This page gives calculated volume per atom and density of states near the Fermi level for 18 crystals of space group Amm2. The calculations were done in GPAW 26.7.0 at the r2SCAN level. The mean atomic mass column is taken from the formula rather than from the calculations.

| crystal | mean atomic mass (u) | volume per atom (Å³) | DOS within 0.2 eV of the Fermi level (states/eV per atom) |
|---|---|---|---|
| TiTaNb2Ru4 | 102 | 15.483 | 0.90 |
| Ti2NiPd3Ge3 | 77 | 15.123 | 0.86 |
| Y2Mg3Ag5 | 79 | 22.145 | 0.62 |
| Ni4CuAuSn2 | 92 | 13.851 | 0.56 |
| TiWSi4 | 57 | 13.980 | 0.53 |
| LiNi3Cu3Sn | 62 | 12.303 | 0.48 |
| Ti2TaPd3Ge3 | 90 | 15.638 | 0.45 |
| NiPt2Ge2 | 119 | 15.120 | 0.40 |
| GeSn | 96 | 23.095 | 0.36 |
| VMoSi3Ge | 51 | 13.509 | 0.35 |
| Pd5IrSi2Ge | 95 | 14.709 | 0.35 |
| TiNbAl3IrRu4 | 82 | 14.202 | 0.34 |
| Pd4Si3Ge2 | 73 | 15.842 | 0.33 |
| Ni4Si3Ge | 49 | 11.814 | 0.27 |
| NbWSi3Ge | 72 | 14.420 | 0.25 |
| IrWO5 | 65 | 12.942 | 0.23 |
| Al3CoNiPt | 66 | 12.765 | 0.23 |
| LiAg3Pd2H4 | 55 | 11.265 | 0.11 |

On the whole, the volume per atom and the mean atomic mass go up together: a larger volume per atom tends to come with a higher mean atomic mass. Y2Mg3Ag5 and NiPt2Ge2 go the other way. Although the volume per atom of Y2Mg3Ag5 (22.145 Å³) is larger than that of NiPt2Ge2 (15.120 Å³), the mean atomic mass of Y2Mg3Ag5 (79 u) is lower than that of NiPt2Ge2 (119 u). Pd4Si3Ge2 and Ni4CuAuSn2 are a further case. With a volume per atom of 15.842 Å³ against 13.851 Å³, Pd4Si3Ge2 has the larger volume per atom, and still its mean atomic mass is lower: 73 u for Pd4Si3Ge2, 92 u for Ni4CuAuSn2. The volume per atom hardly differs between Ti2NiPd3Ge3 (15.123 Å³) and NiPt2Ge2 (15.120 Å³). The mean atomic mass does, though: 77 u for Ti2NiPd3Ge3, 119 u for NiPt2Ge2. Of all crystals in the table, GeSn has the largest volume per atom (23.095 Å³) and LiAg3Pd2H4 the smallest volume per atom (11.265 Å³).